## Films that contain tungsten and their calculated density of states near the Fermi level, work function and surface energy

The following table reports calculated values of the density of states near the Fermi level, work function and surface energy for 10 films that contain tungsten, obtained at the LDA level in GPAW 26.7.0.

| crystal | crystal structure | film | DOS within 0.2 eV of the Fermi level (states/eV per atom) | work function (eV) | surface energy (J/m²) |
|---|---|---|---|---|---|
| TaW5(100) | P2/m | 8.2 Å | 0.84 | 4.5 | 4.136 |
| W3Mo2(100) | C2/m | 6.4 Å | 0.99 | 4.6 | 3.953 |
| NbW(100) | Cmmm | 8.0 Å | 0.98 | 4.2 | 3.638 |
| Nb2W3Mo2(100) | C2/m | 9.9 Å | 0.77 | 4.1 | 3.527 |
| WMoN2(11-20) | P3m1 | 5.6 Å | 0.56 | 4.6 | 2.807 |
| WMoSi4(110) | P4/mmm | 9.0 Å | 0.44 | 4.5 | 2.544 |
| WSiGe(010) | Cmmm | 15.9 Å | 0.37 | 4.6 | 2.180 |
| WO2(100) | rutile | 7.4 Å | 0.37 | 6.3 | 2.170 |
| TaNbW2O8(010) | Cmmm | 10.4 Å | 0.48 | 5.0 | 1.652 |
| VWO4(010) | Cmmm | 13.5 Å | 0.58 | 5.8 | 1.170 |

- Taken together, the entries show the surface energy growing with the density of states near the Fermi level in most cases, so that a higher density of states near the Fermi level mostly goes with a higher surface energy.
- A counterexample is provided by VWO4(010), whose density of states near the Fermi level is higher than that of WMoSi4(110) (0.58 states/eV per atom against 0.44 states/eV per atom) while its surface energy is lower (1.170 J/m² against 2.544 J/m²).
- A similar exception appears for TaNbW2O8(010) and WSiGe(010). Here TaNbW2O8(010) shows the higher density of states near the Fermi level (0.48 states/eV per atom versus 0.37 states/eV per atom), and yet the surface energy of TaNbW2O8(010), 1.652 J/m², is lower than the 2.180 J/m² obtained for WSiGe(010).
- A mean density of states near the Fermi level of 0.48 states/eV per atom is found for the 3 crystals that contain oxygen, whereas the others reach an average of 0.71 states/eV per atom.